### Crystals of space group C2/m: band gap on the k-point mesh, maximum atomic spin moment and volume per atom

Calculations with PBE+U in VASP gave band gap on the k-point mesh, maximum atomic spin moment and volume per atom for 6 crystals of space group C2/m, as tabulated below. A gap below 0.1 eV counts as zero. The mean atomic mass column is derived from the formula and was not calculated.

```json
[
  {"crystal": "Na3Cr2CoO6", "gap on the k-point mesh (eV)": 2.3, "max. spin moment of an atom (μB)": 2.9, "mean atomic mass (u)": 27, "volume per atom (Å³)": 10.4},
  {"crystal": "YV3Fe4O12", "gap on the k-point mesh (eV)": 1.9, "max. spin moment of an atom (μB)": 4.3, "mean atomic mass (u)": 33, "volume per atom (Å³)": 10.8},
  {"crystal": "Na3V2Ag2F13", "gap on the k-point mesh (eV)": 0.7, "max. spin moment of an atom (μB)": 1.0, "mean atomic mass (u)": 32, "volume per atom (Å³)": 13.2},
  {"crystal": "MnPbBiO5", "gap on the k-point mesh (eV)": 0.7, "max. spin moment of an atom (μB)": 2.0, "mean atomic mass (u)": 69, "volume per atom (Å³)": 15.6},
  {"crystal": "Tl2CoAgF6", "gap on the k-point mesh (eV)": 0.0, "max. spin moment of an atom (μB)": 2.5, "mean atomic mass (u)": 69, "volume per atom (Å³)": 16.1},
  {"crystal": "Gd2RuSn2", "gap on the k-point mesh (eV)": 0.0, "max. spin moment of an atom (μB)": 7.0, "mean atomic mass (u)": 131, "volume per atom (Å³)": 25.2}
]
```

The 3 entries that contain oxygen have an average band gap on the k-point mesh of 1.6 eV, compared with 0.2 eV for all other entries. The table shows a tendency for volume per atom to be smaller where band gap on the k-point mesh is larger.